**Computed mean nearest-neighbour distance, Young's modulus and bulk modulus of crystals of space group Cm that contain selenium**

The table lists mean nearest-neighbour distance, Young's modulus and bulk modulus for 12 crystals of space group Cm that contain selenium. I calculated all values with PET-MAD-S 1.6 in UPET.

```
crystal	mean nearest-neighbour distance (Å)	Young's modulus (GPa)	bulk modulus (GPa)
Zn3CdTeSeS2	2.43	63.1	57.79
ZnAg2SnSe3S	2.45	42.0	51.22
Mg3ZnCd2Se3S3	2.46	53.7	54.89
ZnCd4SeS4	2.47	49.2	60.07
Ir3TeSe5	2.50	121.3	92.47
Pt2TeSe2S	2.51	57.9	38.91
Zn3HgTeSe3	2.51	56.8	52.54
Mg2Zn2TeSe3	2.51	54.8	49.83
Zn5Te4Se	2.57	65.0	48.89
Rb2Na2Se3S3	2.61	26.1	18.87
Cd4TeSe2S	2.63	39.4	47.04
Cs3KSe6	2.85	16.1	12.00
```

Crystals with a higher bulk modulus mostly have a smaller mean nearest-neighbour distance. One exception: Ir3TeSe5 has a higher bulk modulus than ZnAg2SnSe3S, 92.47 GPa against 51.22 GPa, but its mean nearest-neighbour distance is larger, 2.50 Å against 2.45 Å. I also find Zn5Te4Se and Pt2TeSe2S out of line. With 48.89 GPa for Zn5Te4Se and 38.91 GPa for Pt2TeSe2S, Zn5Te4Se has the higher bulk modulus. Its mean nearest-neighbour distance, 2.57 Å, is still larger than that of Pt2TeSe2S, 2.51 Å. Some of these crystals exist only on paper. Whether all of them can be made is not something these calculations show.